**Density, band gap and lattice parameter a of crystals of space group P-43m that contain antimony**

This table covers 6 crystals of space group P-43m that contain antimony. It shows the density, band gap and lattice parameter a of each. The values were computed with r2SCAN, using the unnamed code.

| crystal | density (g/cm³) | band gap (eV) | a (Å) |
|---|---|---|---|
| In4Bi3Sb | 6.65 | 0.00 | 6.706 |
| NaLuRhSb | 8.46 | 0.00 | 6.922 |
| In7Au4Sb | 9.84 | 0.00 | 6.612 |
| Y4Sb2Te3 | 4.41 | 0.16 | 7.180 |
| Y4Sb2Se3 | 4.24 | 0.21 | 6.895 |
| Y4Sb2S3 | 3.77 | 0.21 | 6.741 |

- Crystals with a larger band gap mostly have a lower density. This is a tendency, not a strict rule.
- The highest density belongs to In7Au4Sb, with 9.84 g/cm³. The lowest belongs to Y4Sb2S3, with 3.77 g/cm³.
- Split the table by whether the crystals contain yttrium. The 3 that do have a mean density of 4.14 g/cm³. The rest have 8.32 g/cm³.
- The series Y4Sb2S3 3.77 g/cm³, Y4Sb2Se3 4.24 g/cm³, Y4Sb2Te3 4.41 g/cm³ replaces one element by the next in its group. Each step raises the density.